We compute the maximum atomic spin moment and lattice parameter c of 8 crystals of space group R3c that contain oxygen with PBE, using the unnamed plane-wave code, and collect the results in the table below.

```
crystal  max. spin moment of an atom (μB)   c (Å)
GdGaO3                              6.797  13.468
DyGaO3                              4.833  13.650
TiMnO3                              3.987  13.967
FeSbO3                              3.490  14.422
MnRuO3                              3.005  14.284
VCrO3                               2.106  13.998
MgRuO3                              1.109  13.837
CoNiO3                              0.782  13.136
```

Of all entries, GdGaO3 shows the largest maximum atomic spin moment, at 6.797 μB, while CoNiO3 shows the smallest maximum atomic spin moment, at 0.782 μB. We find no clear trend linking the lattice parameter c to the maximum atomic spin moment across these crystals.